**Crystals that contain bromine: Debye temperature, shear modulus, Poisson's ratio and band gap**

This table holds Debye temperature, shear modulus, Poisson's ratio and band gap for 8 crystals that contain bromine, each obtained from LDA calculations run in Quantum ESPRESSO. As is usual for LDA, these band gaps are likely smaller than the measured ones.

<table>
<tr><th>crystal</th><th>structure</th><th>elastic Debye temperature (K)</th><th>shear modulus (GPa)</th><th>Poisson's ratio</th><th>band gap (eV)</th></tr>
<tr><td>SrCaBrN</td><td>P2/m</td><td>347.47</td><td>37</td><td>0.250</td><td>1.808</td></tr>
<tr><td>Ca2PBr</td><td>R-3m</td><td>327.81</td><td>27</td><td>0.242</td><td>1.215</td></tr>
<tr><td>LiBr</td><td>rock salt</td><td>296.97</td><td>22</td><td>0.231</td><td>5.139</td></tr>
<tr><td>Li4IBr3</td><td>Pm-3m</td><td>269.40</td><td>20</td><td>0.234</td><td>4.808</td></tr>
<tr><td>Li4I3Br</td><td>Pm-3m</td><td>233.17</td><td>18</td><td>0.232</td><td>3.959</td></tr>
<tr><td>CuBr</td><td>rock salt</td><td>216.59</td><td>19</td><td>0.390</td><td>0.000</td></tr>
<tr><td>AgBr</td><td>rock salt</td><td>158.85</td><td>12</td><td>0.409</td><td>0.370</td></tr>
<tr><td>AuBr</td><td>rock salt</td><td>73.09</td><td>4</td><td>0.476</td><td>0.000</td></tr>
</table>

As a rule, the entries with higher Poisson's ratios show smaller band gaps. Compare SrCaBrN with Ca2PBr: Poisson's ratio 0.250 and 0.242, band gap 1.808 eV and 1.215 eV. Here the higher Poisson's ratio comes with the larger band gap.